### Calculated work function and density of states near the Fermi level of films that contain titanium

For 18 films that contain titanium, the table lists work function and density of states near the Fermi level. These are calculated values, obtained with r2SCAN in VASP. Bear in mind that the structures were relaxed with a different method, PBE, before these runs.

\begin{tabular}{lrrrr}
\hline
crystal & crystal structure & film & work function (eV) & DOS within 0.2 eV of the Fermi level (states/eV per atom) \\
\hline
TiAlNi2(110) & Heusler & 8.3 Å & 4.29 & 0.67 \\
TiMoSi2Ge2(110) & F222 & 8.4 Å & 4.30 & 0.51 \\
Hf2Ti2CN3(11-20) & R-3m & 4.7 Å & 3.35 & 0.49 \\
TiAl4(100) & – & 11 Å, Al at the surface & 4.52 & 0.48 \\
TiCu(100) & Pnma & 10.4 Å & 3.43 & 1.23 \\
TiH2(111) & fluorite & 23.0 Å & 4.07 & 0.60 \\
TiSb2(101) & I4/mcm & 11.0 Å & 4.32 & 0.56 \\
ZrTiN2(110) & P4/mmm & 4.4 Å & 2.43 & 0.56 \\
TiMo(100) & Cmmm & 9.5 Å & 3.65 & 1.28 \\
TiTaRe2(110) & Heusler & 8.9 Å & 4.74 & 0.76 \\
Ti2Pd3(001) & Cmcm & 9.3 Å & 4.37 & 0.86 \\
TiTa2C3(001) & Immm & 18.8 Å & 4.02 & 0.31 \\
TiMoN(100) & I-4m2 & 6.4 Å & 3.88 & 0.78 \\
TiSiGe(100) & Fdd2 & 6.2 Å & 4.06 & 0.67 \\
TiAl(10-10) & P-3m1 & 10.2 Å & 4.07 & 0.91 \\
Ti5CN4(010) & Immm & 6.4 Å & 3.03 & 0.36 \\
TiMoGe2(010) & P-6m2 & 4.5 Å & 3.80 & 0.93 \\
Ti2SiGe3(100) & C2 & 8.7 Å & 4.30 & 0.50 \\
\hline
\end{tabular}

Comparing work function with density of states near the Fermi level across these crystals, I find no recognisable pattern. Of all the crystals here, TiMo(100) has the highest density of states near the Fermi level (1.28 states/eV per atom) and TiTa2C3(001) the lowest (0.31 states/eV per atom).